# Calculated change in volume per atom and distance to the site's neighbours of point defects in crystals that contain nitrogen

The following values of change in volume per atom and distance to the site's neighbours were calculated for 9 point defects in crystals that contain nitrogen with GFN1-xTB, using tblite 0.8.0.

| crystal | crystal structure | defect | change in volume (%) | mean distance to neighbours (Å) |
|---|---|---|---|---|
| B2PN | P-4m2 | 25% S | 1.15 | 1.90 |
| B4PN3 | Pmm2 | Te-doped, cell of 32 atoms | 4.32 | 2.11 |
| Ti3N2 | R-3c | 12.5% C | 0.73 | 2.12 |
| Ti4CN | Cmmm | W-doped, cell of 24 atoms | −2.25 | 2.12 |
| Ti2N | I4_1/amd | 25% C | 1.05 | 2.12 |
| Ti6CN5 | C2/m | O-doped, cell of 24 atoms | 0.70 | 2.15 |
| Ti4CN3 | Pm-3m | 12.5% Nb | −5.47 | 2.16 |
| TiN | rock salt | O-doped, cell of 32 atoms | 0.54 | 2.16 |
| Ti7CN6 | R-3m | 5.56% O | 0.47 | 2.17 |

As a rule, though with exceptions, the crystals with a larger distance to the site's neighbours have a smaller change in volume per atom. The tendency does not hold for O-doped Ti6CN5 and W-doped Ti4CN. Although O-doped Ti6CN5 has the larger distance to the site's neighbours, 2.15 Å compared with 2.12 Å, its change in volume per atom of 0.70 % is larger than the −2.25 % of W-doped Ti4CN. Averaged over the 4 crystals that contain carbon, the change in volume per atom is −1.64 %, against 1.56 % for the rest. At 4.32 %, the change in volume per atom of Te-doped B4PN3 is the largest in the set. That of Ti4CN3 with 12.5% Nb, −5.47 %, is the smallest. O-doped Ti6CN5 and Ti4CN3 with 12.5% Nb match closely in distance to the site's neighbours (2.15 Å, 2.16 Å) but not in change in volume per atom (0.70 %, −5.47 %).